Here are 8 phosphorus-doped crystals that contain arsenic. The columns show gap between filled and empty levels, change in volume per atom and substitution energy. These are calculated values. The method is PBEsol, and the program is the unnamed code.

```
crystal       crystal structure                     defect  gap between filled and empty levels (eV)  change in volume (%)  substitution energy (eV)
Sr2As                    I4/mmm  P-doped, cell of 30 atoms                                     0.000                -0.550                       0.2
ZnSnAs2                   I-42d  P-doped, cell of 32 atoms                                     0.017                -0.703                       0.0
GaIn3As4                    R3m  P-doped, cell of 32 atoms                                     0.000                -0.681                      -0.1
LuAsO4                 I4_1/amd  P-doped, cell of 48 atoms                                     3.877                -1.120                      -3.9
InAs                zinc blende  P-doped, cell of 32 atoms                                     0.098                -0.565                       2.0
Ga5SbAs4                     Cm  P-doped, cell of 30 atoms                                     0.189                -0.817                      -0.1
Ga6In2Sb3As5               P3m1  P-doped, cell of 48 atoms                                     0.000                -0.443                       0.0
Ga3InAs4                    R3m  P-doped, cell of 48 atoms                                     0.000                -0.471                      -0.1
```

The change in volume per atom tends to go against the gap between filled and empty levels. Crystals whose gap between filled and empty levels is larger mostly have a change in volume per atom that is smaller. Not every pair fits. P-doped InAs has the larger gap between filled and empty levels, 0.098 eV compared with 0.017 eV for P-doped ZnSnAs2. Its change in volume per atom, -0.565 %, is larger than the -0.703 % of P-doped ZnSnAs2.